Computed maximum atomic spin moment and gap between filled and empty levels of point defects in crystals that contain nitrogen

All values in the following table come from mBJ calculations in VASP and give the maximum atomic spin moment and gap between filled and empty levels of 10 point defects in crystals that contain nitrogen. The crystal structures used here had been relaxed beforehand with r2SCAN.

```
crystal,crystal structure,defect,max. spin moment of an atom (μB),gap between filled and empty levels (eV)
Si3N4,Fd-3m,3.12% C,0.336,0.0
ScInN2,R-3m,"Sc vacancy, cell of 27 atoms",0.338,0.0
Si5GeN8,I-4,10% In,0.115,0.0
Al2PN,R3m,"N vacancy, cell of 27 atoms",0.050,0.0
Ti5SiN8,I-4,"Al-doped, cell of 28 atoms",0.091,0.0
Si3Ge3N8,R3,"Bi-doped, cell of 28 atoms",0.265,0.6
Si5SnN8,Pm,6.25% O,0.344,0.8
Ti2N2O,Cc,25% C,0.349,1.1
TiPN3,Amm2,"V-doped, cell of 30 atoms",0.809,1.5
Si2GeN4,P2_1/m,"Ge vacancy, cell of 27 atoms",0.617,1.8
```

- A similar maximum atomic spin moment does not guarantee a similar gap between filled and empty levels, as the Sc vacancy in ScInN2 and Si5SnN8 with 6.25% O show. Their maximum atomic spin moment values are 0.338 μB and 0.344 μB, but their gap between filled and empty levels values are 0.0 eV and 0.8 eV.
- On the whole, the gap between filled and empty levels follows the maximum atomic spin moment: where the maximum atomic spin moment is larger, the gap between filled and empty levels tends to be larger too.
- One exception to this is the Sc vacancy in ScInN2, which has a larger maximum atomic spin moment than Bi-doped Si3Ge3N8 (0.338 μB against 0.265 μB), yet its gap between filled and empty levels of 0.0 eV is smaller than the 0.6 eV of Bi-doped Si3Ge3N8.